## Crystals that contain germanium and their calculated minimum direct gap and volume per atom

For 19 crystals that contain germanium, the minimum direct gap and volume per atom were calculated with vdW-DF-cx, using VASP. The results are given in the table below. The mean atomic mass is given by the formula of each crystal and does not come from the calculations.

```
crystal                    mean atomic mass (u)  minimum direct gap (eV)  volume per atom (Å³)
MgGeO3 (Cmcm)                             28.99                    2.623                  9.34
HfSi2GeO8 (Imm2)                          36.27                    2.812                  9.46
SiGe5N8 (R-3m)                            35.95                    2.078                  9.95
HfGeO4 (Cmmm)                             52.52                    1.625                 10.98
Si2GeSn3N8 (Cm)                           42.64                    1.080                 11.16
GeSiC2 (P-4m2)                            31.18                    1.854                 11.32
TiGeO3 (cubic perovskite)                 33.70                    2.130                 11.41
GeSnO3 (cubic perovskite)                 47.87                    2.428                 12.97
TaInGe2O6 (P4/mmm)                        53.70                    1.649                 13.23
HfGeO3 (cubic perovskite)                 59.82                    1.865                 13.43
ZrGeO3 (cubic perovskite)                 42.37                    1.822                 13.79
TiGeSeO2 (Pmm2)                           46.29                    0.585                 15.69
Si7Ge (Amm2)                              33.65                    0.594                 20.55
SiGe (wurtzite)                           50.36                    0.402                 21.72
Si5Ge6Sn (Cm)                             57.91                    0.232                 22.83
Si3Ge5Sn2 (Imm2)                          68.48                    0.209                 24.36
GeSb2Se4 (R3m)                            90.29                    0.288                 25.30
Ge2As2Te5 (P-3m1)                        103.68                    0.344                 27.03
GeSb2Te4 (R3m)                           118.08                    0.212                 30.36
```

The volume per atom broadly runs against the minimum direct gap: where the minimum direct gap is larger, the volume per atom is mostly smaller. One exception concerns HfGeO3 and Si2GeSn3N8. The minimum direct gap is larger for HfGeO3 (1.865 eV) than for Si2GeSn3N8 (1.080 eV), while the volume per atom of HfGeO3, at 13.43 Å³, is larger than that of Si2GeSn3N8, at 11.16 Å³. The tendency is also not followed by GeSnO3 relative to HfGeO4. At 2.428 eV, the minimum direct gap of GeSnO3 is larger than that of HfGeO4 (1.625 eV), whereas the volume per atom of GeSnO3, at 12.97 Å³, is larger than that of HfGeO4, at 10.98 Å³. The largest minimum direct gap in the table belongs to HfSi2GeO8, at 2.812 eV, and the smallest to Si3Ge5Sn2, at 0.209 eV.